Calculated band gap and electron affinity for sheets that contain selenium

Computed values of the band gap and electron affinity are given for 9 sheets that contain selenium. We used rev-vdW-DF2 within CP2K 2026.2. The crystal structures were relaxed beforehand with PBE+D3(BJ).

```json
[
  {"crystal": "ZrHfSe4", "form": "single layer", "band gap (eV)": 0.418, "electron affinity (eV)": 5.289},
  {"crystal": "InSe", "form": "3 layers", "band gap (eV)": 0.743, "electron affinity (eV)": 4.875},
  {"crystal": "SrSbSe3", "form": "single layer", "band gap (eV)": 1.378, "electron affinity (eV)": 4.768},
  {"crystal": "Pt2SnSe6", "form": "2 layers", "band gap (eV)": 0.769, "electron affinity (eV)": 4.700},
  {"crystal": "As2Se3", "form": "2 layers", "band gap (eV)": 0.784, "electron affinity (eV)": 4.517},
  {"crystal": "BiSbTe2Se", "form": "single layer", "band gap (eV)": 0.815, "electron affinity (eV)": 4.407},
  {"crystal": "GaSe", "form": "4 layers", "band gap (eV)": 0.965, "electron affinity (eV)": 4.364},
  {"crystal": "WSe2", "form": "4 layers", "band gap (eV)": 0.989, "electron affinity (eV)": 3.956},
  {"crystal": "WMoSe4", "form": "single layer", "band gap (eV)": 1.547, "electron affinity (eV)": 3.688}
]
```

In most cases, the crystals with a larger band gap have a smaller electron affinity. The trend does not hold for SrSbSe3 and BiSbTe2Se. SrSbSe3 has a band gap of 1.378 eV, which is larger than the 0.815 eV of BiSbTe2Se. Its electron affinity of 4.768 eV is still larger than the 4.407 eV of BiSbTe2Se. WMoSe4 has the largest band gap in the table, at 1.547 eV. ZrHfSe4 has the smallest, at 0.418 eV.